**Lattice parameter b and lattice parameter c in crystals of space group Pmmm**

The table lists the lattice parameter b and lattice parameter c of 12 crystals of space group Pmmm. All values were calculated with MS2 in VASP 6.6.1.

| crystal | b (Å) | c (Å) |
|---|---|---|
| Ta3W5 | 4.495 | 9.029 |
| Mg3SnTe2Se2 | 5.924 | 8.212 |
| Ti2TaRuSi4 | 4.463 | 7.028 |
| Mg3PtTe2Se2 | 5.586 | 7.984 |
| Ta3Mo5 | 4.483 | 9.074 |
| Ti2TaPdSi4 | 4.413 | 7.235 |
| Ti2TaPtSi4 | 4.494 | 7.068 |
| Ti2TaCoSi4 | 4.397 | 7.068 |
| Ta3Nb5 | 4.639 | 9.340 |
| Mg3HgTe2Se2 | 5.654 | 8.253 |
| CsSnIBrCl | 5.866 | 6.237 |
| Mg3CdTe2Se2 | 5.708 | 8.162 |

The lattice parameter b ranges from 4.397 Å for Ti2TaCoSi4 to 5.924 Å for Mg3SnTe2Se2. There is no clear trend between the lattice parameter c and the lattice parameter b among these crystals. We can split the table in two. The 7 crystals that contain tantalum average 4.483 Å in lattice parameter b. The others average 5.748 Å.